Point defects in crystals that contain arsenic compared by gap between filled and empty levels and maximum atomic spin moment

Each row of the table belongs to one of 7 point defects in crystals that contain arsenic and shows its gap between filled and empty levels and maximum atomic spin moment, as GPAW calculates them with r2SCAN.

| crystal | crystal structure | defect | gap between filled and empty levels (eV) | max. spin moment of an atom (μB) |
|---|---|---|---|---|
| Al5AsP4 | Imm2 | Al vacancy (next to 1 As and 3 P), cell of 29 atoms | 0.199 | 0.3 |
| Ga2In3Sb2As3 | R3m | In vacancy (next to 1 As and 3 Sb), cell of 29 atoms | 0.000 | 0.1 |
| Al3As2P | Imm2 | Ti-doped, cell of 30 atoms | 0.516 | 0.7 |
| Al5InAs5P | Cm | As vacancy (site 1 of 5), cell of 35 atoms | 0.068 | 0.1 |
| Al3AsPN | Imm2 | As interstitial, cell of 31 atoms | 0.393 | 0.2 |
| B2AsP | P-4m2 | As vacancy, cell of 31 atoms | 0.000 | 0.0 |
| AlIn5As6 | P3m1 | As vacancy (site 3 of 6), cell of 35 atoms | 0.000 | 0.1 |

As a rule, the gap between filled and empty levels is larger where the maximum atomic spin moment is larger. The tendency does not hold for the Al vacancy in Al5AsP4 and the As interstitial in Al3AsPN. Although the Al vacancy in Al5AsP4 has a larger maximum atomic spin moment (0.3 μB against 0.2 μB), its gap between filled and empty levels is smaller than that of the As interstitial in Al3AsPN (0.199 eV against 0.393 eV). The 3 crystals that contain indium have a mean gap between filled and empty levels of 0.023 eV, the others a mean of 0.277 eV.